All values below come from LDA calculations in Quantum ESPRESSO and give the bulk modulus, elastic constant C44, maximum zone-centre phonon frequency without LO shift and shear modulus of 6 crystals that contain lead.

| crystal | structure | bulk modulus (GPa) | C44 (GPa) | max. phonon at Γ, no LO shift (cm⁻¹) | shear modulus (GPa) |
|---|---|---|---|---|---|
| PbTiO3 | cubic perovskite | 207.26 | 106.0 | 507.9 | 106.5 |
| Sc3GaPb | Pm-3m | 64.14 | 22.8 | 362.6 | 39.3 |
| TaNi2Pb | Heusler | 198.81 | 67.6 | 160.9 | 36.1 |
| MgPb2S3 | P-3m1 | 70.14 | 49.6 | 283.2 | 34.7 |
| Sc3AlPb | Pm-3m | 54.13 | 16.4 | 456.0 | 32.0 |
| CdPb2S3 | P-3m1 | 74.41 | 38.0 | 252.1 | 28.9 |

Crystals with a higher bulk modulus tend to have a higher elastic constant C44 as well. Not every pair follows the rule. The bulk modulus of CdPb2S3 is higher than that of MgPb2S3, 74.41 GPa against 70.14 GPa, yet its elastic constant C44, 38.0 GPa, is lower than that of MgPb2S3, 49.6 GPa. The bulk modulus ranges from 54.13 GPa for Sc3AlPb to 207.26 GPa for PbTiO3.